**Computed values of defect formation energy and density of states near the Fermi level for point defects in crystals that contain tellurium**

GPAW 26.7.0 calculations at the PBE+D3(BJ) level were carried out for 8 point defects in crystals that contain tellurium, and the resulting defect formation energy and density of states near the Fermi level are tabulated below.

```
crystal     crystal structure                                      defect  defect formation energy (eV)  DOS within 0.4 eV of the Fermi level (states/eV per atom)
TaTe2                    C2/m            O interstitial, cell of 28 atoms                        -0.893                                                        0.4
ZrHfTe2Se2               P2/m         Hf-on-Zr antisite, cell of 24 atoms                         0.157                                                        0.2
ZrTeSe                  P-6m2         Te-on-Se antisite, cell of 24 atoms                         0.610                                                        0.5
NiPtTe2                   R3m           Te interstitial, cell of 29 atoms                         0.830                                                        0.5
Pt2Te3                   R-3m           Pt interstitial, cell of 31 atoms                         0.841                                                        0.3
Pt3TeSe5                 P3m1  Pt vacancy (site 2 of 3), cell of 35 atoms                         2.124                                                        0.3
TaNbTe4                 P-6m2                Ta vacancy, cell of 23 atoms                         2.144                                                        0.6
HfSiTe                 P4/nmm                Hf vacancy, cell of 23 atoms                         4.402                                                        0.4
```

The highest density of states near the Fermi level in the table is found for the Ta vacancy in TaNbTe4 (0.6 states/eV per atom), the lowest for the Hf-on-Zr antisite in ZrHfTe2Se2 (0.2 states/eV per atom). No clear relation between the defect formation energy and the density of states near the Fermi level is apparent in this table. Although the Pt vacancy in Pt3TeSe5 and the Ta vacancy in TaNbTe4 have almost equal defect formation energies, 2.124 eV and 2.144 eV, their densities of states near the Fermi level are clearly different, at 0.3 states/eV per atom and 0.6 states/eV per atom. For the defect energies, neutral defects and exchange of atoms with the pure elements are assumed.